### Crystals of two elements compared by minimum direct gaps

This table holds minimum direct gaps for 12 crystals of two elements. The values come from r2SCAN calculations in Quantum ESPRESSO. All calculations use structures relaxed earlier with PBE. Mean atomic mass comes from the formula, not from the calculations.

| crystal | structure | mean atomic mass (u) | minimum direct gap (eV) |
|---|---|---|---|
| Si3N4 | I-43d | 20.04 | 4.8 |
| BeF2 | P3_121 | 15.67 | 9.3 |
| Hf8O13 | R-3 | 77.90 | 0.9 |
| Cs2O | R-3m | 93.94 | 1.2 |
| K2O | antifluorite | 31.40 | 2.4 |
| MgO | Pm-3n | 20.15 | 3.3 |
| MgF2 | fluorite | 20.77 | 7.7 |
| ZnS | rock salt | 48.72 | 2.7 |
| AlN | WC type | 20.49 | 2.2 |
| Nb2O5 | Pbam | 37.97 | 3.0 |
| FeSi | P2_13 | 41.97 | 0.2 |
| WO3 | P6/mmm | 57.96 | 1.3 |

The minimum direct gap ranges from 0.2 eV for FeSi to 9.3 eV for BeF2. Crystals with a larger minimum direct gap mostly have a lower mean atomic mass. One exception: Nb2O5 has a larger minimum direct gap than AlN (3.0 eV against 2.2 eV), while its mean atomic mass is higher (37.97 u against 20.49 u). The tendency also fails for Cs2O and FeSi. Although the minimum direct gap of Cs2O is larger (1.2 eV against 0.2 eV), its mean atomic mass is higher (93.94 u against 41.97 u for FeSi).